### Worked example on crystals that contain niobium: density, formation energy and volume per atom

We calculated the density, formation energy and volume per atom for 13 crystals that contain niobium with PBE in CP2K. The results are given in the table. The mean atomic mass needed no calculation of the kind described above, since it followed from the formula alone.

```
crystal       structure  density (g/cm³)  formation energy (eV/atom)  mean atomic mass (u)  volume per atom (Å³)
NbTe4            P4/mcc            6.441                       -0.29                 120.7                 31.11
HfNb3S8            Cmmm            4.698                       -1.07                  59.5                 21.02
HfNb3              P2/m            9.945                        0.04                 114.3                 19.09
NbAl            WC type            5.691                       -0.18                  59.9                 17.49
NbW2              P-3m1           15.322                       -0.04                 153.5                 16.64
NbVO5              P2/m            3.276                       -2.39                  32.0                 16.21
TiNb3Al4Ru8        R-3m            8.759                       -0.67                  77.7                 14.73
Sr2ScNbO6        P4/mmm            4.956                       -3.07                  40.9                 13.71
Zr3HfNb2C3N3       P31m            8.235                       -1.15                  59.7                 12.03
NbIrW2O8           Cmmm            9.468                       -1.82                  65.1                 11.41
Hf2Nb2WN5          Immm           12.033                       -1.11                  79.7                 10.99
HfNb2MoN4          Pmm2            9.976                       -1.18                  64.5                 10.74
NbMo3N4           P-6m2            8.732                       -0.59                  54.6                 10.38
```

- Of all entries, NbW2 had the highest density (15.322 g/cm³) and NbVO5 the lowest density (3.276 g/cm³).
- As a rule, though not without exceptions, the crystals with the higher mean atomic mass were also those with the higher density.
- Comparing NbTe4 with HfNb2MoN4 gave a counterexample. The mean atomic mass of NbTe4, 120.7 u, was higher than that of HfNb2MoN4, 64.5 u, whereas its density, 6.441 g/cm³, was lower than the 9.976 g/cm³ found for HfNb2MoN4.
- Although the atoms of NbTe4 were heavier on average, NbTe4 had the lower density. This followed from the volume per atom, 31.11 Å³ for NbTe4 and 10.74 Å³ for HfNb2MoN4. Density is mean atomic mass over volume per atom, and the difference in volume outweighed the difference in mass.
- Taking only the 3 crystals that contain tungsten, we obtained a mean density of 12.274 g/cm³, compared with 7.071 g/cm³ for all others.

With PBE, calculated volumes are usually a little too large, so the densities came out slightly low.